Crystals of space group P-43m and their calculated Young's modulus, density and elastic constant C44

In this experiment the Young's modulus, density and elastic constant C44 of 13 crystals of space group P-43m were computed with PBEsol, and VASP 6.6.1 was used for all runs. The table collects the results.

| crystal | Young's modulus (GPa) | density (g/cm³) | C44 (GPa) |
|---|---|---|---|
| Hf4CoIr3Sb4 | 204.5 | 12.79 | 80 |
| In3BSb4 | 62.0 | 5.88 | 31 |
| Ga4As3N | 112.0 | 5.55 | 53 |
| MgCd3Te4 | 35.6 | 5.32 | 19 |
| Cd4SeS3 | 46.8 | 5.06 | 25 |
| Na2Cd3Se4 | 31.1 | 4.65 | 11 |
| Ga3InP4 | 115.0 | 4.35 | 59 |
| B4SbP3 | 305.2 | 4.13 | 153 |
| Ba4GeBr4 | 7.1 | 3.78 | 2 |
| Rb4TiSe4 | 19.5 | 3.68 | 6 |
| K4SnTe4 | 14.9 | 3.59 | 4 |
| Na3NbS4 | 8.5 | 1.49 | 1 |
| Na3AsS4 | 8.2 | 1.42 | 1 |

In most pairs of crystals, the one with the higher elastic constant C44 also has the higher density. Compare B4SbP3 with In3BSb4: although B4SbP3 has the higher elastic constant C44, 153 GPa as opposed to 31 GPa, its density (4.13 g/cm³) is lower than that of In3BSb4 (5.88 g/cm³). The comparison of Ga3InP4 with MgCd3Te4 shows yet another exception of the same kind. With 59 GPa, Ga3InP4 has the higher elastic constant C44 (against 19 GPa for MgCd3Te4), and still its density, 4.35 g/cm³, is lower than the 5.32 g/cm³ obtained for MgCd3Te4.